Surface energy and mean nearest-neighbour distance of films that contain titanium

What follows is a table of 13 films that contain titanium with their surface energy and mean nearest-neighbour distance. None of the values is measured. All were calculated at the rigid-ion Morse level using LAMMPS 22 Jul 2025.

| crystal | crystal structure | film | surface energy (J/m²) | mean nearest-neighbour distance (Å) |
|---|---|---|---|---|
| BaSrTiO4(100) | I4mm | 3.9 Å | 1.018 | 2.1205 |
| TiO2(001) | I4_1/amd | 12.1 Å | 1.311 | 1.9196 |
| MgTi2O5(001) | Cmcm | 9.9 Å | 1.409 | 1.8401 |
| Sc2TiSiO7(010) | Cm | 8.6 Å | 1.520 | 1.7523 |
| SrCaTi2O6(100) | I-42m | 8.2 Å | 1.564 | 1.9880 |
| ZrTiO4(100) | C2/m | 10.3 Å | 1.631 | 1.9590 |
| TiGeO4(100) | Pmn2_1 | 5.8 Å | 1.661 | 1.7481 |
| CaTiO3(100) | Pnma | 8.2 Å | 1.672 | 1.9742 |
| Li2TiCoO4(010) | C2/m | 7.4 Å | 1.690 | 1.9253 |
| TiSiO4(010) | Cmmm | 15.7 Å | 1.721 | 1.8116 |
| ZrTi3O8(100) | Cmmm | 9.9 Å | 1.818 | 1.9118 |
| Li2TiO3(010) | C2/c | 12.8 Å | 2.115 | 1.9199 |
| MgTiO3(0001) | R-3 | 9.4 Å | 2.226 | 1.8451 |

Of all the crystals listed, MgTiO3(0001) has the highest surface energy (2.226 J/m²) and BaSrTiO4(100) the lowest (1.018 J/m²). Knowing the surface energy of a crystal in this table tells us little about its mean nearest-neighbour distance.